**Crystals that contain bismuth: formation energy, volume per atom and density**

Here we look at 9 crystals that contain bismuth. Their formation energy, volume per atom and density were calculated with optB88-vdW in VASP 6.6.1 and are given in the table.

| crystal | structure | formation energy (eV/atom) | volume per atom (Å³) | density (g/cm³) |
|---|---|---|---|---|
| LiMgBi | half-Heusler | −0.482 | 26.356 | 5.045 |
| LiSnBi | half-Heusler | −0.106 | 32.285 | 5.737 |
| GeBi2Te2Se2 | Pmm2 | −0.140 | 32.518 | 6.593 |
| GeBi2Te4 | R3m | −0.182 | 34.150 | 6.953 |
| MgBi2O6 | C2/m | −1.322 | 14.005 | 7.091 |
| BaAgBi | P6_3/mmc | −0.720 | 33.360 | 7.536 |
| Ba2AgAuBi2 | P-3m1 | −0.788 | 33.138 | 8.330 |
| CuBiO2 | P4mm | −0.912 | 14.556 | 8.685 |
| AgBiO2 | P4mm | −0.771 | 15.627 | 9.267 |

As a rule of thumb for this table, the density is lower in crystals whose formation energy is higher. Not every pair fits. AgBiO2 has a formation energy of −0.771 eV/atom and MgBi2O6 one of −1.322 eV/atom, so the formation energy of AgBiO2 is higher, but the density of AgBiO2 is higher: 9.267 g/cm³, compared with 7.091 g/cm³ for MgBi2O6. If we split the table, the 3 crystals that contain silver come to a mean density of 8.378 g/cm³, compared with 6.684 g/cm³ for the others.